### Computed elastic constant C11, elastic constant C12 and Poisson's ratio for crystals that contain cobalt

The table below lists the elastic constant C11, elastic constant C12 and Poisson's ratio of 10 crystals that contain cobalt, calculated at the PET-OMat-S level with UPET.

```
crystal     structure  C11 (GPa)  C12 (GPa)  Poisson's ratio
FeCoB2          I-4m2     391.89      202.3           0.2694
Ta2Co9Mo         R-3m     397.52      161.0           0.2768
Ti3Co4Rh         R-3m     283.55      158.8           0.3741
CoRuSiGe         P4mm     304.81      142.9           0.3661
Ta3NbCo8          R3m     373.63      136.9           0.2704
Co2Mo     cubic Laves     363.79      117.2           0.2407
VAlCoCu          P4mm     205.47      107.8           0.3141
Co4Rh            I4/m     233.49       83.5           0.2573
Mg2CoAg        P4/mmm     109.13       59.1           0.3017
HfCoF6          Fm-3m     180.86       30.6           0.3250
```

The highest elastic constant C11 in the table is found for Ta2Co9Mo, at 397.52 GPa, and the lowest for Mg2CoAg, at 109.13 GPa. A higher elastic constant C11 is mostly found in crystals whose elastic constant C12 is also higher. This trend does not hold for every pair, however. Of Ti3Co4Rh and Ta3NbCo8, Ti3Co4Rh has the higher elastic constant C12 (158.8 GPa against 136.9 GPa), yet its elastic constant C11 (283.55 GPa) is lower than that of Ta3NbCo8 (373.63 GPa).